**Point defects in crystals that contain sulfur: maximum gap near the Fermi level and maximum atomic spin moment**

The table below lists the maximum gap near the Fermi level and maximum atomic spin moment of 6 point defects in crystals that contain sulfur. All values were calculated with LDA in SIESTA 5.4.2. The atomic positions and cell shapes come from an earlier relaxation with r2SCAN+rVV10.

```
crystal   crystal structure                             defect  max. gap near the Fermi level (eV)  max. spin moment of an atom (μB)
HfS2              CdI2 type         Ba-doped, cell of 27 atoms                                 1.1                              0.01
Sb2S3                  Pnma          W-doped, cell of 40 atoms                                 0.6                              1.81
SnS2              CdI2 type         Ag-doped, cell of 27 atoms                                 0.6                              0.16
MnC2S2N2                P-1  N-on-C antisite, cell of 28 atoms                                 0.4                              4.35
PdGeS3                 C2/m         Bi-doped, cell of 30 atoms                                 0.4                              0.26
MoS2               P6_3/mmc       Mo vacancy, cell of 23 atoms                                 0.2                              0.00
```

The crystal with the largest maximum gap near the Fermi level is Ba-doped HfS2 (1.1 eV), and the one with the smallest maximum gap near the Fermi level is the Mo vacancy in MoS2 (0.2 eV). If we compare the maximum gap near the Fermi level with the maximum atomic spin moment, no clear pattern appears. Knowing one of them here does not tell us much about the other.